## Elastic constant C12, elastic constant C33 and minimum optical phonon frequency of crystals that contain silicon

Below are the elastic constant C12, elastic constant C33 and minimum optical phonon frequency of 9 crystals that contain silicon. The calculations used LDA as implemented in CP2K.

| crystal | C12 (GPa) | C33 (GPa) | min. optical phonon at Γ (cm⁻¹) |
|---|---|---|---|
| Si2SnC3 (I-4m2) | 28.5 | 332.05 | 199 |
| Si5Ge (P3m1) | 51.3 | 196.13 | 60 |
| Si3Sb4 (P6_3/m) | 24.8 | 68.86 | −99 |
| SiGe2Pb (P-4m2) | 25.0 | 99.06 | 60 |
| Si5Pb (P3m1) | 53.0 | 165.64 | 58 |
| Si3Sn (R-3m) | 47.6 | 157.87 | −42 |
| Si3C (P3m1) | 59.7 | 330.61 | 141 |
| CdSiSe2 (P-6m2) | 58.4 | 117.35 | 34 |
| CdSiS2 (P-6m2) | 74.2 | 147.92 | 41 |

Compared pair by pair, the crystal whose elastic constant C33 is higher usually has the higher minimum optical phonon frequency too. The tendency does not hold for Si3Sn and SiGe2Pb. Although Si3Sn has a higher elastic constant C33 (157.87 GPa against 99.06 GPa), its minimum optical phonon frequency of −42 cm⁻¹ is lower than the 60 cm⁻¹ of SiGe2Pb. Of all entries, Si2SnC3 has the highest elastic constant C33 (332.05 GPa) and Si3Sb4 the lowest elastic constant C33 (68.86 GPa). Negative values in the phonon table mark imaginary frequencies. Such a frequency shows that the structure, as given, is not stable.